## Shear modulus, elastic constant C12 and volume per atom for a set of crystals of the CdI2 type

The table lists shear modulus, elastic constant C12 and volume per atom for 15 crystals of the CdI2 type. All values were calculated with r2SCAN+D3(BJ) in VASP.

```
crystal  shear modulus (GPa)  C12 (GPa)  volume per atom (Å³)
ZrTe2                   20.5       15.1                  30.7
HfTe2                   20.6       14.9                  30.7
TiTe2                   22.5       20.0                  27.0
MgBr2                   13.0       17.7                  26.3
SnSe2                   19.9       29.8                  26.3
ZrSe2                   24.1       24.4                  25.5
HfSe2                   24.9       25.0                  25.1
PdTe2                   28.8       50.2                  24.3
HfS2                    27.6       29.3                  22.2
TaSe2                   30.3       27.4                  22.0
MgCl2                   14.8       20.4                  21.8
SiSe2                   28.1       39.4                  21.5
TiS2                    32.3       31.9                  19.0
SiS2                    34.2       46.1                  18.0
SiO2                    67.5      123.4                   9.3
```

Where the volume per atom is larger, the elastic constant C12 is usually lower. Compare SnSe2 (volume per atom 26.3 Å³, elastic constant C12 29.8 GPa) with MgCl2 (volume per atom 21.8 Å³, elastic constant C12 20.4 GPa). SnSe2 has the larger volume per atom, yet the higher elastic constant C12. Averaged over the 3 crystals that contain silicon, the elastic constant C12 is 69.6 GPa. Over the remaining crystals it is 25.5 GPa.